Below are the volume per atom, band gap and net spin moment per atom of 7 crystals of space group R32, as calculated using r2SCAN in VASP 6.6.1. Do not count the mean atomic mass among the results. You can work it out from the formula.

| crystal | volume per atom (Å³) | band gap (eV) | mean atomic mass (u) | net moment per atom (μB) |
|---|---|---|---|---|
| LaRu2BiO6 | 12.302 | 0.00 | 64.6 | 0.200 |
| CuSnO3 | 11.303 | 0.00 | 46.1 | 0.200 |
| BaHfFe2O6 | 12.069 | 0.23 | 52.4 | 1.000 |
| HfFe2PbO6 | 11.663 | 0.34 | 59.3 | 1.000 |
| SrTi2B2O7 | 15.848 | 0.40 | 26.4 | 0.167 |
| Fe6TeSe5 | 18.407 | 0.66 | 71.5 | 0.000 |
| LaFe3B4O12 | 10.261 | 1.52 | 27.1 | 0.750 |

Take LaRu2BiO6 and BaHfFe2O6. By volume per atom they are almost twins, at 12.302 Å³ and 12.069 Å³. By net spin moment per atom they differ clearly, at 0.200 μB and 1.000 μB. The volume per atom and the net spin moment per atom tend to move in opposite directions in this table. A crystal with a larger volume per atom will most often have a smaller net spin moment per atom. A few may break the pattern. Here is a case that breaks the rule. BaHfFe2O6 has a volume per atom of 12.069 Å³, CuSnO3 one of 11.303 Å³. So the volume per atom is larger for BaHfFe2O6. Its net spin moment per atom is 1.000 μB, though, and that is larger than 0.200 μB for CuSnO3. Now group the crystals. Take the 4 that contain iron. Their net spin moment per atom averages 0.688 μB. For the rest, the average is 0.189 μB.